**Mean nearest-neighbour distance and density of crystals of space group R3m that contain sulfur**

We calculated the mean nearest-neighbour distance and density of 17 crystals of space group R3m that contain sulfur with PET-MAD-S 1.6 in UPET, and the results are listed below.

| crystal | mean nearest-neighbour distance (Å) | density (g/cm³) |
|---|---|---|
| AgCSN | 1.550 | 2.99 |
| Be4CdS5 | 2.135 | 3.14 |
| Be4CdSe2S3 | 2.164 | 3.82 |
| Zn4SeS3 | 2.346 | 4.46 |
| Mg2Zn3SeS4 | 2.368 | 3.50 |
| MgZn4Se2S3 | 2.381 | 4.18 |
| Zn3Hg2SeS4 | 2.407 | 5.90 |
| Zn5Te2S3 | 2.410 | 4.90 |
| Zn2TeS | 2.418 | 5.04 |
| ZnHgSeS | 2.420 | 6.43 |
| TiRe3Te4S4 | 2.483 | 7.88 |
| K4Ta3NbS12 | 2.508 | 4.20 |
| ZnPbSeS | 2.521 | 5.63 |
| Pt3Pb2TeS | 2.531 | 11.52 |
| Zr4SeS7 | 2.583 | 3.81 |
| Tl3SbS3 | 2.701 | 6.79 |
| Sn3Pb4Se2S5 | 2.967 | 6.68 |

Of all the crystals in the table, Pt3Pb2TeS has the highest density at 11.52 g/cm³, while AgCSN has the lowest density at 2.99 g/cm³. If you sort the crystals by mean nearest-neighbour distance, the density generally climbs along with it, if not at every single step.

Zr4SeS7 goes against this: its mean nearest-neighbour distance is larger than that of Zn3Hg2SeS4 (2.583 Å against 2.407 Å), yet its density is lower (3.81 g/cm³ against 5.90 g/cm³). With mean nearest-neighbour distance values of 2.508 Å and 2.531 Å, K4Ta3NbS12 and Pt3Pb2TeS are hard to tell apart, but their density of 4.20 g/cm³ and 11.52 g/cm³ sets them clearly apart.